This table gives calculated values of maximum atomic spin moment and maximum gap near the Fermi level for 8 point defects in crystals that contain oxygen. The calculations were done with HSEsol in VASP. Note for beginners: the structures were not relaxed with the same method. That step was done beforehand with LDA.

| crystal | crystal structure | defect | max. spin moment of an atom (μB) | max. gap near the Fermi level (eV) |
|---|---|---|---|---|
| ScAlO3 | R-3 | Sc vacancy, cell of 39 atoms | 0.58 | 5.08 |
| ZrGeO4 | I-4m2 | Sc-doped, cell of 30 atoms | 0.16 | 4.36 |
| Ta2O5 | Cmmm | 25% Zr | 0.29 | 2.74 |
| La3YO6 | P3m1 | N-doped, cell of 30 atoms | 0.56 | 2.49 |
| SnSiO4 | P-42_1m | Si vacancy, cell of 23 atoms | 0.71 | 1.67 |
| ZrPbBi2O6 | R3 | Pb-on-Bi antisite (site 2 of 2), cell of 30 atoms | 0.19 | 1.66 |
| Mg4CdCuO6 | P2/m | 16.7% N | 0.70 | 1.05 |
| CdCu2O4 | I4_1/amd | Cd vacancy, cell of 27 atoms | 0.43 | 0.77 |

In this table, the maximum gap near the Fermi level and the maximum atomic spin moment show no clear relation to each other. Of the crystals in the table, the Si vacancy in SnSiO4 has the largest maximum atomic spin moment, at 0.71 μB, and Sc-doped ZrGeO4 has the smallest, at 0.16 μB. Although the Si vacancy in SnSiO4 and the Pb-on-Bi antisite in ZrPbBi2O6 are almost level in maximum gap near the Fermi level (1.67 eV against 1.66 eV), the maximum atomic spin moment of the Si vacancy in SnSiO4 is 0.71 μB and that of the Pb-on-Bi antisite in ZrPbBi2O6 is 0.19 μB.